# Band gap and ionisation energy of films with (100) faces that contain arsenic

Given below: band gap and ionisation energy of 6 films with (100) faces that contain arsenic. All values were calculated with PBEsol, using CP2K 2026.2. Before these calculations, the structures had been relaxed with r2SCAN.

```
crystal,crystal structure,film,band gap (eV),ionisation energy (eV)
Ga2AsN(100),Pmn2_1,7.1 Å,1.24,5.15
Ga5As3P2(100),Imm2,7.9 Å,1.05,5.00
Ga3As2P(100),I-4m2,8.0 Å,0.96,5.07
BaCdAsF(100),P4/nmm,8.8 Å,0.90,3.49
Al2B3As5(100),C2,12.4 Å,0.84,4.46
GaInAs2(100),Pmn2_1,12.4 Å,0.83,4.99
```

Of all entries, Ga2AsN(100) has the highest ionisation energy and BaCdAsF(100) the lowest: 5.15 eV and 3.49 eV. Ionisation energy and band gap mostly rise together: a higher ionisation energy usually means a larger band gap. GaInAs2(100) and BaCdAsF(100) go against this. GaInAs2(100) has the higher ionisation energy (4.99 eV against 3.49 eV), yet its band gap is smaller: 0.83 eV against 0.90 eV. The ionisation energy of Ga5As3P2(100), 5.00 eV, is close to that of GaInAs2(100), 4.99 eV. Their band gaps, 1.05 eV and 0.83 eV, are not.